Band gap, surface energy and mean nearest-neighbour distance of films with (11-20) faces

The following table gathers 13 films with (11-20) faces. For each of them, the band gap, surface energy and mean nearest-neighbour distance were obtained by calculation with PBE+D3(BJ) in SIESTA.

```json
[
  {"crystal": "ZnCdO2(11-20)", "crystal structure": "R3m", "film": "6.7 Å", "band gap (eV)": 1.1, "surface energy (J/m²)": 1.074, "mean nearest-neighbour distance (Å)": 1.9868},
  {"crystal": "Al2PN(11-20)", "crystal structure": "R3m", "film": "6.9 Å", "band gap (eV)": 1.4, "surface energy (J/m²)": 0.890, "mean nearest-neighbour distance (Å)": 1.9856},
  {"crystal": "Li3As(11-20)", "crystal structure": "P6/mmm", "film": "6.8 Å", "band gap (eV)": 0.5, "surface energy (J/m²)": 0.808, "mean nearest-neighbour distance (Å)": 2.3999},
  {"crystal": "Ba2SO(11-20)", "crystal structure": "R-3m", "film": "8.3 Å", "band gap (eV)": 2.6, "surface energy (J/m²)": 0.734, "mean nearest-neighbour distance (Å)": 2.6339},
  {"crystal": "In2AsP(11-20)", "crystal structure": "R3m", "film": "8.6 Å", "band gap (eV)": 1.1, "surface energy (J/m²)": 0.726, "mean nearest-neighbour distance (Å)": 2.5869},
  {"crystal": "KCaCO3F(11-20)", "crystal structure": "P-6m2", "film": "5.1 Å", "band gap (eV)": 4.4, "surface energy (J/m²)": 0.670, "mean nearest-neighbour distance (Å)": 1.7925},
  {"crystal": "CdZnS2(11-20)", "crystal structure": "R3m", "film": "8.0 Å", "band gap (eV)": 2.2, "surface energy (J/m²)": 0.594, "mean nearest-neighbour distance (Å)": 2.3725},
  {"crystal": "MgCdSeS(11-20)", "crystal structure": "P3m1", "film": "8.3 Å", "band gap (eV)": 2.5, "surface energy (J/m²)": 0.589, "mean nearest-neighbour distance (Å)": 2.4841},
  {"crystal": "AlInBiSb(11-20)", "crystal structure": "R3m", "film": "9.2 Å", "band gap (eV)": 0.7, "surface energy (J/m²)": 0.563, "mean nearest-neighbour distance (Å)": 2.7492},
  {"crystal": "Cd2SeS(11-20)", "crystal structure": "P3m1", "film": "6.4 Å", "band gap (eV)": 2.0, "surface energy (J/m²)": 0.500, "mean nearest-neighbour distance (Å)": 2.5512},
  {"crystal": "ZnCdTe2(11-20)", "crystal structure": "R3m", "film": "6.8 Å", "band gap (eV)": 1.8, "surface energy (J/m²)": 0.461, "mean nearest-neighbour distance (Å)": 2.6909},
  {"crystal": "CdSe(11-20)", "crystal structure": "wurtzite", "film": "8.6 Å", "band gap (eV)": 1.7, "surface energy (J/m²)": 0.430, "mean nearest-neighbour distance (Å)": 2.6352},
  {"crystal": "RbLaCl4(11-20)", "crystal structure": "R-3m", "film": "7.6 Å", "band gap (eV)": 3.8, "surface energy (J/m²)": 0.340, "mean nearest-neighbour distance (Å)": 2.8764}
]
```

As a broad tendency, the crystals with the higher surface energy are those with the smaller mean nearest-neighbour distance, but the tendency admits exceptions. One departure from the rule is found in Li3As(11-20), whose surface energy of 0.808 J/m² is higher than the 0.670 J/m² of KCaCO3F(11-20), while its mean nearest-neighbour distance of 2.3999 Å is larger than the 1.7925 Å of KCaCO3F(11-20). Of all the crystals in the table, RbLaCl4(11-20) has the largest mean nearest-neighbour distance, 2.8764 Å, and KCaCO3F(11-20) the smallest, 1.7925 Å.